**Crystals of space group P2_1: longitudinal speed of sound and density**

Below are 12 crystals of space group P2_1. For each one the table gives the longitudinal speed of sound and density, as calculated with PET-MAD-S 1.6 in UPET.

\begin{tabular}{lrr}
\hline
crystal & longitudinal speed of sound (km/s) & density (g/cm³) \\
\hline
Pt2BiN3 & 3.50 & 11.4 \\
GePb3C2 & 3.53 & 8.7 \\
SiGe5 & 4.76 & 5.3 \\
WMoO6 & 4.70 & 5.7 \\
Pd2Bi2TeSe & 3.42 & 9.6 \\
Pd2SiGe & 3.42 & 8.6 \\
Pd2Sb2TeSe & 3.80 & 8.0 \\
Pt2PN3 & 5.99 & 11.7 \\
PdRuSiGe & 5.52 & 9.2 \\
In4TeS3 & 3.07 & 5.2 \\
Zr2HfTiSi4 & 6.30 & 6.4 \\
LiAgGeS3 & 4.13 & 3.7 \\
\hline
\end{tabular}

For these crystals, longitudinal speed of sound and density do not follow each other in any clear way. The table spans density values from 3.7 g/cm³ for LiAgGeS3 up to 11.7 g/cm³ for Pt2PN3.